The following table covers 6 crystals that contain gallium. The density and band gap given there were calculated in the unnamed plane-wave code with r2SCAN.

\begin{tabular}{lrrr}
\hline
crystal & structure & density (g/cm³) & band gap (eV) \\
\hline
YAlGaInO6 & R3 & 6.175 & 3.48 \\
GaFeO3 & R32 & 5.842 & 1.78 \\
Ga2GeTe & I-42d & 5.317 & 0.69 \\
AlGa2InSb4 & Pmm2 & 5.228 & 0.54 \\
Sc2GaN3 & C2/c & 5.175 & 1.35 \\
GaAsO4 & P3\_121 & 4.199 & 4.13 \\
\hline
\end{tabular}

The density is highest for YAlGaInO6 and lowest for GaAsO4, at 6.175 g/cm³ and 4.199 g/cm³. Across these crystals, the band gap and the density vary without any clear relation to each other.